Change in volume per atom and distance to the site's neighbours of point defects in crystals that contain nitrogen

I ran optB88-vdW calculations in SIESTA 5.4.2 on 6 point defects in crystals that contain nitrogen to get their change in volume per atom and distance to the site's neighbours. The table gives the results.

\begin{tabular}{lrrrr}
\hline
crystal & crystal structure & defect & change in volume (\%) & mean distance to neighbours (Å) \\
\hline
Zr2HfTi2N5 & I4/mmm & 20\% Cl & 16.8 & 2.8991 \\
Zr4HfTiN6 & Cm & 16.7\% Se & 12.3 & 2.5875 \\
AlGa3P2N2 & P3m1 & 12.5\% S & 4.5 & 2.4274 \\
LiH2N & I-4 & Cd-doped, cell of 32 atoms & 13.8 & 2.3555 \\
TaNb2CN2 & Imm2 & 10\% Hf, +1.5\% biaxial strain in the (001) plane & 0.1 & 2.2524 \\
HgCN2 & P2\_1/c & 25\% Zn & -7.6 & 2.1002 \\
\hline
\end{tabular}

I see the change in volume per atom and the distance to the site's neighbours rising together in most cases: a crystal with a larger change in volume per atom usually has a larger distance to the site's neighbours. Cd-doped LiH2N does not fit this: its change in volume per atom is larger than that of Zr4HfTiN6 with 16.7% Se (13.8 % against 12.3 %), yet its distance to the site's neighbours is smaller (2.3555 Å against 2.5875 Å).